This page collects 7 films with (110) faces together with their electron affinity and ionisation energy, which we calculated with PBE using GPAW 26.7.0.

| crystal | crystal structure | film | electron affinity (eV) | ionisation energy (eV) |
|---|---|---|---|---|
| BN(110) | zinc blende | 3.8 Å | 5.7 | 6.23 |
| Ga2AsN(110) | – | 8 Å, N at the surface | 4.9 | 4.94 |
| AlSb(110) | zinc blende | 19.8 Å | 4.1 | 4.82 |
| GaAs(110) | – | 10 Å, As at the surface | 4.0 | 4.87 |
| ScInN2(110) | P4/mmm | 9.2 Å | 3.8 | 3.87 |
| Si(110) | diamond | 15.5 Å, H-capped | 3.8 | 4.66 |
| NaH(110) | rock salt | 3.4 Å | 1.4 | 4.28 |

There is a general tendency for the ionisation energy to be higher in crystals whose electron affinity is larger, with some exceptions. The tendency does not hold for AlSb(110) and GaAs(110). Although the electron affinity of AlSb(110) is larger (4.1 eV against 4.0 eV), its ionisation energy is lower than that of GaAs(110) (4.82 eV against 4.87 eV).